I used GPAW 26.7.0 with PBE to calculate the minimum direct gaps of 14 crystals of space group C2. The table collects the results. I had relaxed the crystal structures with r2SCAN before these calculations. Unlike the other columns, the mean atomic mass comes from the formula, not from the calculations.

```json
[
  {"crystal": "SiGeO4", "minimum direct gap (eV)": 4.456, "mean atomic mass (u)": 27},
  {"crystal": "Nb2Pb3O8", "minimum direct gap (eV)": 3.456, "mean atomic mass (u)": 72},
  {"crystal": "SiGe3O8", "minimum direct gap (eV)": 3.904, "mean atomic mass (u)": 31},
  {"crystal": "In7As2P5", "minimum direct gap (eV)": 0.311, "mean atomic mass (u)": 79},
  {"crystal": "Sn2TeS3", "minimum direct gap (eV)": 1.497, "mean atomic mass (u)": 77},
  {"crystal": "Ta2Pb3O8", "minimum direct gap (eV)": 3.205, "mean atomic mass (u)": 85},
  {"crystal": "LaLuSi2O7", "minimum direct gap (eV)": 4.784, "mean atomic mass (u)": 44},
  {"crystal": "HfSnTe2Se2", "minimum direct gap (eV)": 0.418, "mean atomic mass (u)": 118},
  {"crystal": "Si3GeO8", "minimum direct gap (eV)": 4.980, "mean atomic mass (u)": 24},
  {"crystal": "V2Pb3O8", "minimum direct gap (eV)": 2.791, "mean atomic mass (u)": 65},
  {"crystal": "Si2GeSnO8", "minimum direct gap (eV)": 3.478, "mean atomic mass (u)": 31},
  {"crystal": "ZrSnO4", "minimum direct gap (eV)": 2.794, "mean atomic mass (u)": 46},
  {"crystal": "Pb3As2O8", "minimum direct gap (eV)": 3.449, "mean atomic mass (u)": 69},
  {"crystal": "LuYSi2O7", "minimum direct gap (eV)": 4.862, "mean atomic mass (u)": 39}
]
```

I find that a larger minimum direct gap usually goes with a lower mean atomic mass here. The tendency does not hold for Nb2Pb3O8 and ZrSnO4. The minimum direct gap of Nb2Pb3O8 is larger (3.456 eV against 2.794 eV), but its mean atomic mass (72 u) is higher than that of ZrSnO4 (46 u). No crystal here has a minimum direct gap above that of Si3GeO8 (4.980 eV) or below that of In7As2P5 (0.311 eV). In the series V2Pb3O8 2.791 eV, Nb2Pb3O8 3.456 eV, Ta2Pb3O8 3.205 eV, only one element changes, but the minimum direct gap neither rises nor falls all the way.